Crystals that contain lanthanum: calculated mean nearest-neighbour distance and density

The table lists the mean nearest-neighbour distance and density of 16 crystals that contain lanthanum, calculated with PBE in the unnamed code. The mean atomic mass given for each crystal follows from its formula alone.

```
crystal               mean atomic mass (u)  mean nearest-neighbour distance (Å)  density (g/cm³)
LaLuSc2Al4O12 (C2/m)                    35                                 1.93              5.1
NaLaTi2O6 (Cmmm)                        35                                 2.09              4.9
NaLaZr2O6 (P4/mmm)                      44                                 2.23              5.2
LaY2TiO6 (P3m1)                         46                                 2.24              5.7
LaScO3 (P3m1)                           46                                 2.19              5.4
La2ScTiO6 (I4/m)                        47                                 2.12              6.0
La2ScFeO6 (P-6m2)                       47                                 2.08              5.3
LaC2 (I4/mmm)                           54                                 1.74              5.3
KLaHf2O6 (Imm2)                         63                                 2.17              7.5
LaNiSnH2 (P6_3/mmc)                     64                                 2.00              7.1
LaPd2As2 (P4/mmm)                      100                                 2.72              8.3
LaAs (rock salt)                       107                                 3.10              6.0
LaGdGe2Sn2 (Pmm2)                      113                                 2.86              7.0
LaGdGe2Sn2 (I-4m2)                     113                                 2.87              7.0
LaSbTe (P4/nmm)                        129                                 3.21              6.8
LaTe (rock salt)                       133                                 3.24              6.5
```

There is a broad tendency for the mean nearest-neighbour distance and the mean atomic mass to rise together, with some exceptions. Compare NaLaZr2O6 and LaNiSnH2: the mean nearest-neighbour distance is larger for NaLaZr2O6 (2.23 Å as opposed to 2.00 Å), yet the mean atomic mass of NaLaZr2O6 is lower, at 44 u against 64 u.